Calculated change in volume per atom, maximum gap near the Fermi level and maximum atomic spin moment across nickel-doped crystals

The values of change in volume per atom, maximum gap near the Fermi level and maximum atomic spin moment in the table come from HSE06 calculations in the unnamed code on 11 nickel-doped crystals.

```
crystal    crystal structure                      defect  change in volume (%)  max. gap near the Fermi level (eV)  max. spin moment of an atom (μB)
CuInS2                 I-42d  Ni-doped, cell of 40 atoms                -1.993                               0.558                             1.600
PbTe               rock salt  Ni-doped, cell of 32 atoms                -1.042                               1.347                             1.515
Cu2ZnSnS4                I-4  Ni-doped, cell of 32 atoms                -0.752                               0.722                             1.297
PbSe               rock salt  Ni-doped, cell of 32 atoms                -0.425                               0.849                             1.569
PbS                rock salt  Ni-doped, cell of 32 atoms                -0.340                               0.966                             1.570
GaN              zinc blende  Ni-doped, cell of 32 atoms                -0.233                               2.345                             1.892
Ga2O3                   C2/m  Ni-doped, cell of 30 atoms                -0.103                               3.042                             2.068
CuPN2                  I-42d  Ni-doped, cell of 64 atoms                -0.055                               2.829                             0.930
MgAl2O4                 Cmcm  Ni-doped, cell of 70 atoms                 0.180                               2.713                             0.893
AlN                 wurtzite  Ni-doped, cell of 72 atoms                 0.181                               2.833                             1.902
Li2O                    Pnma  Ni-doped, cell of 48 atoms                 1.142                               4.242                             0.948
```

The table places Ni-doped Li2O at the top in change in volume per atom, with 1.142 %, and Ni-doped CuInS2 at the bottom, with -1.993 %. Where the maximum gap near the Fermi level is larger, the change in volume per atom is usually larger too. Ni-doped PbTe and Ni-doped PbSe run against this tendency: Ni-doped PbTe has the larger maximum gap near the Fermi level of the two (1.347 eV against 0.849 eV), yet its change in volume per atom, -1.042 %, is smaller than that of Ni-doped PbSe, -0.425 %. A similar exception appears for Ni-doped Ga2O3 and Ni-doped MgAl2O4: the maximum gap near the Fermi level of Ni-doped Ga2O3 is larger than that of Ni-doped MgAl2O4 (3.042 eV against 2.713 eV), but the change in volume per atom of Ni-doped Ga2O3 is smaller (-0.103 % against 0.180 %). Splitting the table, we find a mean change in volume per atom of 0.406 % for the 3 crystals that contain oxygen and of -0.582 % for all others.